Densities of states near the Fermi level for a set of crystals of space group Pnma

The table lists the densities of states near the Fermi level of 12 crystals of space group Pnma, calculated with LDA in SIESTA 5.4.2. Structural relaxation was performed with PBE before the property calculations. The mean atomic masses listed are formula-based values, not calculation results.

| crystal | DOS within 0.2 eV of the Fermi level (states/eV per atom) | mean atomic mass (u) |
|---|---|---|
| CrP | 0.874 | 41 |
| CoAs | 0.789 | 67 |
| MnB | 0.666 | 33 |
| TiB | 0.512 | 29 |
| RhGe | 0.486 | 88 |
| ZrTe | 0.427 | 109 |
| WP | 0.419 | 107 |
| IrSi | 0.401 | 110 |
| NiSi | 0.287 | 43 |
| ZrSi | 0.278 | 60 |
| PtGe | 0.259 | 134 |
| PdSn | 0.254 | 113 |

The data show a general trend of density of states near the Fermi level falling with increasing mean atomic mass. Compared with ZrSi, ZrTe has a higher mean atomic mass (109 u against 60 u), while its density of states near the Fermi level is higher (0.427 states/eV per atom against 0.278 states/eV per atom). A further deviation occurs for RhGe and NiSi. With mean atomic mass values of 88 u and 43 u, RhGe has the higher mean atomic mass, yet its density of states near the Fermi level (0.486 states/eV per atom) is higher than that of NiSi (0.287 states/eV per atom). Mean density of states near the Fermi level: 0.322 states/eV per atom for the 3 crystals that contain silicon, 0.521 states/eV per atom for the rest. The density of states near the Fermi level ranges from 0.254 states/eV per atom for PdSn to 0.874 states/eV per atom for CrP.